### Comparing band gap, formation energy and density across crystals of space group Amm2 that contain fluorine

In this section we compare 10 crystals of space group Amm2 that contain fluorine. With PBEsol in VASP 6.6.1, we calculate their band gap, formation energy and density, which the table lists. The formula of each crystal fixes its mean atomic mass, so this column is not a result of the calculations.

\begin{tabular}{lrrrr}
\hline
crystal & band gap (eV) & formation energy (eV/atom) & density (g/cm³) & mean atomic mass (u) \\
\hline
NaLiMg2F6 & 6.908 & -3.24 & 3.1 & 19.25 \\
Na2AlGaF8 & 5.631 & -3.03 & 3.2 & 24.56 \\
NbAlF8 & 4.309 & -3.17 & 3.2 & 27.19 \\
RbAgB2F8 & 3.631 & -2.63 & 3.2 & 30.58 \\
Mg3CdH5F3 & 2.582 & -1.29 & 3.1 & 20.61 \\
TaTlF8 & 1.585 & -2.59 & 6.5 & 53.73 \\
VTlF8 & 1.555 & -2.31 & 5.0 & 40.73 \\
Ag2BrF & 0.000 & -0.57 & 7.0 & 78.66 \\
SnPbPF & 0.000 & -0.61 & 7.0 & 93.97 \\
NbSe2F & 0.000 & -1.10 & 4.2 & 67.46 \\
\hline
\end{tabular}

Most crystals follow one pattern here: the higher the formation energy, the smaller the band gap. The trend breaks for Na2AlGaF8 and NbAlF8. Although the formation energy of Na2AlGaF8 is higher (-3.03 eV/atom, compared with -3.17 eV/atom for NbAlF8), the band gap of Na2AlGaF8 is larger (5.631 eV, compared with 4.309 eV). These calculations cannot tell whether every crystal here can actually be made. Some exist only on paper.